The table below lists the formation energy and volume per atom of 8 crystals that contain antimony, which I calculated with PBEsol in the unnamed code. The mean atomic mass needs no calculation beyond the formula itself.

| crystal | structure | formation energy (eV/atom) | mean atomic mass (u) | volume per atom (Å³) |
|---|---|---|---|---|
| Ba2LuSbO6 | Fm-3m | -2.7665 | 66.74 | 14.5 |
| TaSbO5 | P1 | -2.0707 | 54.67 | 13.8 |
| NbSbO4 | I-4m2 | -2.0083 | 46.44 | 14.8 |
| VSbO4 | P4/nbm | -1.8656 | 39.45 | 11.7 |
| CaAgSb | Pnma | -0.7212 | 89.90 | 24.0 |
| LaYCu2Sb4 | P4mm | -0.7098 | 105.24 | 23.0 |
| In6SbP5 | Cm | -0.1600 | 80.46 | 26.8 |
| Sb4Te5Se | Cm | -0.1371 | 120.40 | 30.7 |

Sb4Te5Se has the largest volume per atom in the table, 30.7 Å³, and VSbO4 has the smallest volume per atom, 11.7 Å³. As a rule in this table, a larger volume per atom goes together with a higher mean atomic mass.

In6SbP5 and LaYCu2Sb4 go against this. In6SbP5 has the larger volume per atom of the two, 26.8 Å³ compared with 23.0 Å³, but its mean atomic mass, 80.46 u, is lower than the 105.24 u of LaYCu2Sb4. Averaged over the 4 crystals that contain oxygen, the volume per atom is 13.7 Å³. For the rest it is 26.1 Å³.